# Calculated defect formation energy and density of states near the Fermi level of point defects in crystals that contain nickel

Below are 13 point defects in crystals that contain nickel with their defect formation energy and density of states near the Fermi level, all calculated with r2SCAN using VASP.

```
crystal,crystal structure,defect,defect formation energy (eV),DOS within 0.4 eV of the Fermi level (states/eV per atom)
NiRu,R-3m,"Ni-on-Ru antisite, cell of 32 atoms",-0.65,1.36
ZnNi2Ge,Heusler,"Ni vacancy, cell of 31 atoms",0.19,0.48
Ni2Cu7,P-31m,"Ni vacancy, cell of 26 atoms",1.22,0.51
Ni3S4,Fd-3m,"Ni-on-S antisite, cell of 28 atoms",1.27,0.52
Co2NiSi6,I4/mmm,"Co vacancy, cell of 35 atoms",2.64,0.20
Ni4CuAuSn2,R-3m,"Ni vacancy (next to 1 Au, 3 Cu, 6 Ni and 4 Sn), cell of 31 atoms",-0.06,0.49
ZrNi3,P6_3/mmc,"Zr-on-Ni antisite, cell of 24 atoms",4.02,0.50
Co3Ni2Si10,R-3m,"Si vacancy (site 1 of 5), cell of 44 atoms",2.41,0.24
AlNi3,Cu3Au type,"Ni vacancy, cell of 31 atoms",1.88,0.69
ScNi2,cubic Laves,"Sc vacancy, cell of 23 atoms",0.36,0.84
Al5Ni,P2/m,"Ni-on-Al antisite (next to 8 Al and 4 Ni), cell of 36 atoms",-0.13,0.35
Ni,fcc,"Ni vacancy, cell of 26 atoms",1.55,1.15
CoNi3Si8,Pmmm,"Ni interstitial, cell of 25 atoms",0.92,0.19
```

Of these, the Ni-on-Ru antisite in NiRu has the highest density of states near the Fermi level (1.36 states/eV per atom) and the Ni interstitial in CoNi3Si8 the lowest density of states near the Fermi level (0.19 states/eV per atom). Sorting by defect formation energy does not sort the crystals by density of states near the Fermi level in any clear way. The mean density of states near the Fermi level is 0.21 states/eV per atom among the 3 crystals that contain silicon and 0.69 states/eV per atom among the rest. All defects are neutral. Their energies refer to atoms exchanged with the pure elements.